# Calculated formation energy and volume per atom of crystals that contain arsenic

For 13 crystals that contain arsenic, the formation energy and volume per atom were calculated with LDA in GPAW. The results follow.

| crystal | formation energy (eV/atom) | volume per atom (Å³) |
|---|---|---|
| GaBAs2 (P-6m2) | 0.734 | 22.21 |
| Ga3BAs4 (P-43m) | -0.132 | 19.80 |
| Al3CuAs2Se2 (P-4m2) | -0.534 | 21.55 |
| AlIn2SbAs2 (P3m1) | -0.180 | 27.46 |
| ScCuAs2 (P4/nmm) | -0.781 | 15.90 |
| Al3Ga2In3As8 (Pm) | -0.322 | 24.04 |
| NbMoAs2 (Imm2) | -0.535 | 16.12 |
| TaCrWAsP2 (Cm) | -0.501 | 14.22 |
| TaWMoAsP2 (Cm) | -0.599 | 14.91 |
| BiAsTeSe2 (R3m) | -0.149 | 25.66 |
| AlGa2As2P (Imm2) | -0.397 | 21.56 |
| NaLi2As (Heusler) | -0.640 | 15.53 |
| TaNbAsP (Cm) | -0.887 | 15.98 |

A higher formation energy generally goes with a larger volume per atom. An exception is TaCrWAsP2. With a higher formation energy than TaNbAsP (-0.501 eV/atom and -0.887 eV/atom), it has the smaller volume per atom (14.22 Å³ and 15.98 Å³).